For 7 films with (100) faces, the density of states near the Fermi level and work function given below were calculated with optB88-vdW using SIESTA 5.4.2. All structures had been relaxed with PBEsol prior to the calculations reported here.

| crystal | crystal structure | film | DOS within 0.2 eV of the Fermi level (states/eV per atom) | work function (eV) |
|---|---|---|---|---|
| VRuO4(100) | Cmmm | 6.5 Å | 0.5 | 5.303 |
| CoPdGe(100) | P4/nmm | 5.4 Å | 1.0 | 4.675 |
| Al2CoNi(100) | P2_1 | 9.1 Å | 0.6 | 4.490 |
| AgIrGe2(100) | Pmn2_1 | 7.4 Å | 0.4 | 4.315 |
| ReMo4(100) | C2/m | 6.4 Å | 1.2 | 3.979 |
| Ti2V2CN(100) | C2/m | 6.8 Å | 0.9 | 3.050 |
| Zr2HfTi3N6(100) | C2/m | 14.0 Å | 0.4 | 2.765 |

No consistent trend connects the density of states near the Fermi level with the work function in this table.